## Table of surface energy and mean nearest-neighbour distance for films with (010) faces

Calculations with SevenNet-l3i5 in SevenNet gave the surface energy and mean nearest-neighbour distance of the 7 films with (010) faces shown below.

```
crystal        crystal structure    film  surface energy (J/m²)  mean nearest-neighbour distance (Å)
TiAl2(010)                  Cmmm  17.9 Å                   1.45                                 2.73
TaMo4(010)                  Fmmm   4.5 Å                   2.05                                 2.66
HfTiSi2(010)              Pmc2_1  15.3 Å                   2.12                                 2.52
TaNbAsP(010)                Imm2   5.1 Å                   2.15                                 2.50
CoNiSiGe(010)             P2_1/m   6.5 Å                   1.45                                 2.25
TaNbB2(010)                 Amm2   9.8 Å                   3.50                                 2.13
FeCoB2(010)               Pmc2_1   3.9 Å                   2.73                                 1.89
```

TiAl2(010) shows the largest mean nearest-neighbour distance of the set, 2.73 Å, and FeCoB2(010) the smallest, 1.89 Å. Where the mean nearest-neighbour distance is larger, the surface energy is mostly lower. Compare HfTiSi2(010) and CoNiSiGe(010). The mean nearest-neighbour distance is larger for HfTiSi2(010) (2.52 Å) than for CoNiSiGe(010) (2.25 Å), while the surface energy is higher for HfTiSi2(010) (2.12 J/m²) than for CoNiSiGe(010) (1.45 J/m²).